For 11 point defects in crystals that contain titanium, the maximum atomic spin moment and maximum gap near the Fermi level were calculated with PBEsol+U in SIESTA. The values are given below. Relaxation of the structures had been done with PBE in advance.

| crystal | crystal structure | defect | max. spin moment of an atom (μB) | max. gap near the Fermi level (eV) |
|---|---|---|---|---|
| BaSrTi2O6 | P4mm | P-doped, cell of 40 atoms | 0.6 | 1.20 |
| SrTiO3 | cubic perovskite | Ti-on-Sr antisite, cell of 40 atoms | 1.8 | 1.23 |
| TiO2 | I4_1/amd | N-doped, cell of 30 atoms | 0.7 | 1.31 |
| ZrTiO4 | Pmn2_1 | V-doped, cell of 24 atoms | 1.0 | 1.41 |
| Sr3Ti2O7 | I4/mmm | Ti vacancy, cell of 23 atoms | 0.7 | 1.84 |
| PbTiO3 | P4mm | Bi-doped, cell of 30 atoms | 0.2 | 2.07 |
| Sr2TiO4 | Fmmm | Sr vacancy, −2% biaxial strain in the (110) plane, cell of 34 atoms | 0.2 | 2.33 |
| NaSr2LaTi4O12 | P-42m | Na-on-Ti antisite, cell of 40 atoms | 0.3 | 2.33 |
| ZrHf2TiO8 | I-42m | Hf vacancy, cell of 23 atoms | 0.6 | 2.73 |
| TiZn2O4 | P4_122 | Zn-on-Ti antisite, cell of 28 atoms | 0.0 | 2.74 |
| HfTiO4 | Pmma | Hf vacancy, cell of 23 atoms | 0.5 | 2.79 |

Of all entries, the maximum atomic spin moment is largest for the Ti-on-Sr antisite in SrTiO3, at 1.8 μB, and smallest for the Zn-on-Ti antisite in TiZn2O4, at 0.0 μB. Where the maximum atomic spin moment is larger, the maximum gap near the Fermi level is mostly smaller. Against the tendency, the maximum gap near the Fermi level of V-doped ZrTiO4 is larger than that of P-doped BaSrTi2O6 (1.41 eV against 1.20 eV), although V-doped ZrTiO4 has the larger maximum atomic spin moment (1.0 μB against 0.6 μB).